For 13 crystals with the zinc-blende structure, the minimum direct gaps were calculated with G0W0@PBE, using VASP 6.6.1, and are given in the following table. All calculations use structures relaxed beforehand with PBE. Mean atomic masses are included for reference. They are fixed by the formula and are not calculated quantities.

| crystal | minimum direct gap (eV) | mean atomic mass (u) |
|---|---|---|
| RuGe | 0.6 | 86.8 |
| CuCl | 1.5 | 49.5 |
| CdS | 1.8 | 72.2 |
| ScAs | 2.4 | 59.9 |
| AgCl | 2.8 | 71.7 |
| BSb | 3.1 | 66.3 |
| BAs | 4.1 | 42.9 |
| BP | 4.3 | 20.9 |
| TlI | 4.4 | 165.6 |
| MgO | 5.6 | 20.2 |
| BeSe | 5.7 | 44.0 |
| BeO | 10.2 | 12.5 |
| BN | 11.0 | 12.4 |

Of all crystals listed, BN has the largest minimum direct gap (11.0 eV) and RuGe the smallest (0.6 eV). The mean atomic mass and the minimum direct gap tend to move in opposite directions across the table. Of TlI and CuCl, it is TlI that has the higher mean atomic mass (165.6 u, against 49.5 u for CuCl). Its minimum direct gap, however, is larger: 4.4 eV against 1.5 eV.